This table lists the maximum zone-centre phonon frequency without LO shift and lattice parameter a of 12 crystals of space group P3m1. The values were calculated with PET-MAD-S 1.6+D3(BJ) in UPET.

```
crystal     max. phonon at Γ, no LO shift (cm⁻¹)  a (Å)
Zr3TiSe4S4                                330.52   3.68
YGaSb2                                    194.00   4.50
W4Te3Se5                                  305.15   3.38
CrWSe2S2                                  449.42   3.18
YGa2N3                                    761.81   3.37
MgZnSe2                                   301.82   4.08
WMoTeS3                                   432.62   3.25
Zn2TeS                                    298.81   4.04
TiPbN2                                    749.73   3.36
CaZnSeS                                   353.45   4.14
W2MoS6                                    443.35   3.18
HgPbS2                                    266.58   4.19
```

YGa2N3 has a maximum zone-centre phonon frequency without LO shift of 761.81 cm⁻¹. This is the highest maximum zone-centre phonon frequency without LO shift in the table. YGaSb2 has the lowest maximum zone-centre phonon frequency without LO shift, at 194.00 cm⁻¹. The columns for maximum zone-centre phonon frequency without LO shift and lattice parameter a show a trend. The lattice parameter a mostly decreases as the maximum zone-centre phonon frequency without LO shift increases.

One exception can be seen when YGa2N3 is compared with W2MoS6. YGa2N3 has the higher maximum zone-centre phonon frequency without LO shift, 761.81 cm⁻¹ against 443.35 cm⁻¹. But its lattice parameter a is larger, 3.37 Å against 3.18 Å. CaZnSeS and W4Te3Se5 are another exception. CaZnSeS has the higher maximum zone-centre phonon frequency without LO shift, with 353.45 cm⁻¹ against 305.15 cm⁻¹. Still, its lattice parameter a of 4.14 Å is larger than the 3.38 Å of W4Te3Se5. In maximum zone-centre phonon frequency without LO shift, W4Te3Se5 and MgZnSe2 are very close, at 305.15 cm⁻¹ and 301.82 cm⁻¹. In lattice parameter a, they are far apart, at 3.38 Å and 4.08 Å.